8 crystals that contain tin are listed below with their Poisson's ratio and elastic constant C11. All values were calculated with rigid-ion Morse in LAMMPS 22 Jul 2025.

| crystal | structure | Poisson's ratio | C11 (GPa) |
|---|---|---|---|
| SnO2 | fluorite | 0.3129 | 616.2 |
| Sr2ZrSnO6 | Fm-3m | 0.2608 | 330.8 |
| Ba3ZrSn2O9 | P4/mmm | 0.2511 | 306.7 |
| Ca2TiSnO6 | P4/mmm | 0.2514 | 301.8 |
| SrCaSn2O6 | Fm-3m | 0.2514 | 300.9 |
| Ba2CaSn3O9 | P-3m1 | 0.2561 | 279.2 |
| BaFe2SnO6 | R3 | 0.3004 | 279.1 |
| MnZnSn2O6 | R3 | 0.3072 | 275.4 |

Across these crystals, the Poisson's ratio does not follow the elastic constant C11 in any clear way. SnO2 has the highest Poisson's ratio in the table (0.3129), and Ba3ZrSn2O9 has the lowest Poisson's ratio (0.2511).